Calculations with PET-OMAD-S in UPET gave the Debye temperature, basal-plane thermal expansion coefficient at 300 K and elastic constant C33 of 14 crystals of space group R-3m. The table shows the results.

```
crystal    elastic Debye temperature (K)  basal-plane thermal expansion coefficient at 300 K (×10⁻⁶/K)  C33 (GPa)
LuTlS2                               179                                                           6.4       87.5
K4CdP2                               190                                                          33.3       39.4
PbSnS2                               226                                                          31.3       71.1
RbBiS2                               228                                                          18.5       67.9
Sr2IN                                255                                                          21.4       77.1
KYSe2                                261                                                          22.4       67.0
CdCN2                                302                                                           8.2      247.5
Ca2PCl                               344                                                          21.6       57.0
NaScS2                               433                                                          16.5       82.3
NaInO2                               452                                                          14.8      137.2
CoPtO2                               458                                                           5.4      654.7
KScO2                                586                                                          12.3      194.7
ScGaN2                               629                                                           9.9      412.9
Sc2AlInN4                            686                                                          10.5      409.4
```

- The elastic constant C33 tends to fall as the basal-plane thermal expansion coefficient at 300 K rises. When the basal-plane thermal expansion coefficient at 300 K is larger, the elastic constant C33 is mostly lower.
- Sc2AlInN4 and LuTlS2 go against this trend. Sc2AlInN4 has the larger basal-plane thermal expansion coefficient at 300 K of the two, 10.5 ×10⁻⁶/K against 6.4 ×10⁻⁶/K. Yet its elastic constant C33 is higher: 409.4 GPa against 87.5 GPa.
- The lowest elastic constant C33 belongs to K4CdP2 (39.4 GPa). The highest belongs to CoPtO2 (654.7 GPa).